Each row is one of 19 crystals of space group Imm2, and the columns give its formation energy, longitudinal speed of sound, Poisson's ratio and transverse speed of sound as calculated with SevenNet-l3i5 using SevenNet 0.13.0.

```
crystal,formation energy (eV/atom),longitudinal speed of sound (km/s),Poisson's ratio,transverse speed of sound (km/s)
CoCu3Pt3,-0.0202,4.16,0.415,1.58
YGaCu2O4,-1.7847,5.81,0.354,2.76
CoNiCu,0.0677,6.04,0.329,3.05
YSc2In2N5,-0.9759,6.82,0.273,3.81
Zn5TeSe2S2,-0.6834,4.30,0.331,2.16
FeCoNiSi6,-0.4698,6.71,0.419,2.50
SiGe,0.0015,5.83,0.287,3.18
SiGe9,0.0005,4.65,0.304,2.47
Mg3Se2S,-1.3013,4.96,0.337,2.46
TaNbP2,-0.9734,6.20,0.291,3.37
MoSi2C3,0.1596,8.71,0.365,4.02
Ge7Sn3,0.0180,3.84,0.349,1.85
KRu2BiO6,-1.0677,4.99,0.436,1.68
SrCaHf2O6,-3.3853,6.20,0.271,3.48
YScInN3,-1.1026,6.79,0.273,3.80
Si2Ge3Sn,0.0312,4.88,0.312,2.55
NiRu5Si3Ge3,-0.3750,5.48,0.454,1.60
ZrHfTiN3,-1.7284,6.89,0.283,3.79
Fe3NiB4,-0.3644,6.16,0.266,3.48
```

There is no clear tendency between formation energy and longitudinal speed of sound among these crystals. The highest formation energy in the table belongs to MoSi2C3 (0.1596 eV/atom), the lowest to SrCaHf2O6 (-3.3853 eV/atom).